## Volume per atom and density results for crystals of the WC type

The following volume per atom and density values were obtained from UPET calculations with PET-OMat-S. The set comprised 9 crystals of the WC type. No calculation was needed for the mean atomic mass, which followed from the formula.

<table>
<tr><th>crystal</th><th>volume per atom (Å³)</th><th>density (g/cm³)</th><th>mean atomic mass (u)</th></tr>
<tr><td>BP</td><td>10.46</td><td>3.32</td><td>20.89</td></tr>
<tr><td>AlP</td><td>16.81</td><td>2.86</td><td>28.98</td></tr>
<tr><td>GaP</td><td>17.95</td><td>4.66</td><td>50.35</td></tr>
<tr><td>NbS</td><td>15.84</td><td>6.55</td><td>62.48</td></tr>
<tr><td>InP</td><td>22.22</td><td>5.45</td><td>72.90</td></tr>
<tr><td>PdRh</td><td>14.70</td><td>11.82</td><td>104.66</td></tr>
<tr><td>TbTe</td><td>29.75</td><td>8.00</td><td>143.26</td></tr>
<tr><td>LuHf</td><td>25.21</td><td>11.64</td><td>176.73</td></tr>
<tr><td>AuIr</td><td>16.18</td><td>19.97</td><td>194.59</td></tr>
</table>

The density was highest for AuIr (19.97 g/cm³) and lowest for AlP (2.86 g/cm³). In most cases, the crystals with the higher density also showed the higher mean atomic mass. BP and AlP went against this trend. BP had the higher density of the two (3.32 g/cm³ against 2.86 g/cm³), yet its mean atomic mass was lower: 20.89 u against 28.98 u. AlP came out less dense than BP despite heavier atoms. With density defined as mean atomic mass over volume per atom, this followed from its larger volume per atom, 16.81 Å³ compared with 10.46 Å³. A pair with almost equal density but distinct mean atomic mass was PdRh and LuHf: 11.82 g/cm³ and 11.64 g/cm³, against 104.66 u and 176.73 u. Averaged over the 4 crystals that contain phosphorus, the density was 4.07 g/cm³. For the rest it was 11.60 g/cm³.